This entry gives the calculated band gap, density and mean nearest-neighbour distance for 8 crystals of space group R3m that contain phosphorus, obtained with rev-vdW-DF2 in VASP 6.6.1.

| crystal | band gap (eV) | density (g/cm³) | mean nearest-neighbour distance (Å) |
|---|---|---|---|
| YbGePI | 0.9 | 6.297 | 2.782 |
| YbGePBr | 1.0 | 5.939 | 2.698 |
| YbGePCl | 1.1 | 5.428 | 2.608 |
| AgPNCl | 0.0 | 5.125 | 2.292 |
| Co2PCl | 0.0 | 4.624 | 2.203 |
| AlBSbP | 0.0 | 4.251 | 2.171 |
| SiSnP2 | 0.5 | 3.378 | 2.340 |
| Mg2PCl | 0.2 | 1.823 | 2.470 |

In the series YbGePCl 1.1 eV, YbGePBr 1.0 eV, YbGePI 0.9 eV, one element moves down its group of the periodic table, and the band gap falls at each step. In most pairs of crystals, the one with the larger mean nearest-neighbour distance also has the larger band gap. Against the trend, the band gap of YbGePI is smaller than that of YbGePCl, 0.9 eV against 1.1 eV, although its mean nearest-neighbour distance is larger, 2.782 Å against 2.608 Å. Averaged over the 3 crystals that contain germanium, the band gap is 1.0 eV. The remaining crystals average 0.1 eV.